# Point defects in crystals that contain lead: calculated gap between filled and empty levels and maximum atomic spin moment

Below are the calculated gap between filled and empty levels and maximum atomic spin moment of 6 point defects in crystals that contain lead. All values come from r2SCAN calculations in GPAW.

| crystal | crystal structure | defect | gap between filled and empty levels (eV) | max. spin moment of an atom (μB) |
|---|---|---|---|---|
| Li2GePbS4 | I-42m | Sb-doped, cell of 32 atoms | 0.10 | 0.12 |
| PbTiO3 | P4mm | 25% In | 0.47 | 0.29 |
| PbCl2 | Pnma | 12.5% Sb | 1.26 | 0.33 |
| PbS | rock salt | S-on-Pb antisite, cell of 32 atoms | 0.04 | 0.53 |
| ZrTiPb2O6 | I4mm | 16.7% F | 0.00 | 0.70 |
| Ti2SnPbO6 | P4mm | 16.7% F | 0.00 | 0.77 |

In general, the maximum atomic spin moment is smaller where the gap between filled and empty levels is larger. The tendency fails for PbCl2 with 12.5% Sb and Sb-doped Li2GePbS4. Although PbCl2 with 12.5% Sb has the larger gap between filled and empty levels, 1.26 eV against 0.10 eV, its maximum atomic spin moment of 0.33 μB is larger than the 0.12 μB of Sb-doped Li2GePbS4.